I ran PBE+D3(BJ) calculations in VASP 6.6.1 for 14 crystals of space group Pm. The table gives their density and effective electron mass.

| crystal | density (g/cm³) | electron mass (mₑ) |
|---|---|---|
| Ga4In4Se7S | 5.177 | 0.09 |
| AlGa3In4Se5S3 | 4.765 | 0.13 |
| ScSb3Te4Se2 | 6.182 | 0.27 |
| HfSn3Se4S4 | 5.653 | 0.49 |
| GaIn3Se4 | 5.412 | 0.07 |
| W3MoTe2Se3S3 | 8.521 | 0.61 |
| Bi4Sb4TeSe6S5 | 6.508 | 0.25 |
| ZrHf3Se2S6 | 6.068 | 0.47 |
| Sb2AsPO8 | 4.626 | 0.78 |
| GeSnSeS3 | 4.652 | 0.47 |
| Sb8TeSe5S6 | 5.526 | 0.29 |
| W3MoTe2Se4S2 | 8.738 | 0.56 |
| Bi2SbAsS4I4 | 5.994 | 0.34 |
| Mg2PbI3Br3 | 4.939 | 0.83 |

- The density ranges from 4.626 g/cm³ for Sb2AsPO8 to 8.738 g/cm³ for W3MoTe2Se4S2.
- In this set, the effective electron mass doesn't follow the density in any clear direction.
- 5 crystals in the table contain tellurium. Their mean density is 7.095 g/cm³, against 5.254 g/cm³ for the others.